Below are PBEsol+SOC values of maximum atomic orbital moment and maximum atomic spin moment for 12 point defects in crystals that contain nickel, all calculated with VASP. Crystal structures were taken from earlier r2SCAN relaxations.

```
crystal  crystal structure                                     defect  max. orbital moment of an atom (μB)  max. spin moment of an atom (μB)
FeNi3           Cu3Au type                 Pd-doped, cell of 32 atoms                                 0.06                              2.87
MnNiF6                 R-3                 Sn-doped, cell of 32 atoms                                 0.17                              2.78
NiSnF6                 R-3                 In-doped, cell of 32 atoms                                 0.21                              1.83
GeNi2O4             spinel                 Br-doped, cell of 28 atoms                                 0.15                              1.53
Al2NiO4             spinel                 Sn-doped, cell of 56 atoms                                 0.22                              1.52
NiPdGe              P4/nmm                                     25% Fe                                 0.04                              1.46
Mg4NiO5               C2/m                 Ga-doped, cell of 50 atoms                                 0.14                              1.42
Ca2NiN2             I4/mmm                 In-doped, cell of 30 atoms                                 0.10                              0.92
Ni                     fcc                 Nb-doped, cell of 27 atoms                                 0.05                              0.59
MgNiO3                 R-3               Ni vacancy, cell of 39 atoms                                 0.01                              0.52
BaNiO2                Cmcm                                     25% Al                                 0.01                              0.36
Mg6NiO8              Fm-3m  O vacancy (6-fold site), cell of 59 atoms                                 0.02                              0.35
```

Across the table, a larger maximum atomic spin moment and a larger maximum atomic orbital moment generally occur together. The trend does not hold for Pd-doped FeNi3 and Sn-doped Al2NiO4, among others: Pd-doped FeNi3 has the larger maximum atomic spin moment of the two (2.87 μB against 1.52 μB) but a smaller maximum atomic orbital moment (0.06 μB against 0.22 μB).